**Crystals that contain tantalum and their computed mean nearest-neighbour distance and density of states near the Fermi level**

The table lists mean nearest-neighbour distance and density of states near the Fermi level for 17 crystals that contain tantalum. All values were calculated with AM05 in SIESTA 5.4.2.

```
crystal,mean nearest-neighbour distance (Å),DOS within 0.2 eV of the Fermi level (states/eV per atom)
Ta2NbCN2 (P-6m2),2.2147,0.391
TiTa3N2 (P3m1),2.1352,0.410
Ta3Ru2W (P4/mmm),2.7215,0.649
Ta3Mo (P4/mmm),2.8044,1.085
HfTaVC3 (Imm2),2.1743,0.379
TaVRuW (F-43m),2.6790,0.629
TaAlCo2 (P4/mmm),2.5018,0.727
TaMo2 (Fmmm),2.7031,0.513
HfTaNbC3 (Imm2),2.2356,0.290
TaW5Mo2 (I4/mmm),2.7389,0.451
TiTa2Al (P4/mmm),2.7944,1.083
Sr2HfTaO6 (I4/m),2.1460,0.207
TaP4 (P4/mmm),2.3005,0.389
TaNb2W5 (I4/mmm),2.7661,0.449
TiTaRuW (F-43m),2.7072,0.539
TaGe (zinc blende),2.5008,0.816
TaAl2 (fluorite),2.6795,1.039
```

For the density of states near the Fermi level, Sr2HfTaO6 marks the low end of the table and Ta3Mo the high end. On the whole, the mean nearest-neighbour distance follows the density of states near the Fermi level upward. TaGe and TaNb2W5 go against the tendency. The density of states near the Fermi level is higher for TaGe, at 0.816 states/eV per atom against 0.449 states/eV per atom. Its mean nearest-neighbour distance is still smaller, at 2.5008 Å against 2.7661 Å. TaAlCo2 and TaW5Mo2 form one more exception. TaAlCo2 has the higher density of states near the Fermi level of the two, 0.727 states/eV per atom against 0.451 states/eV per atom. Its mean nearest-neighbour distance is smaller all the same, 2.5018 Å against 2.7389 Å. For the 3 crystals that contain aluminium, the mean density of states near the Fermi level is 0.950 states/eV per atom. For the rest it is 0.514 states/eV per atom.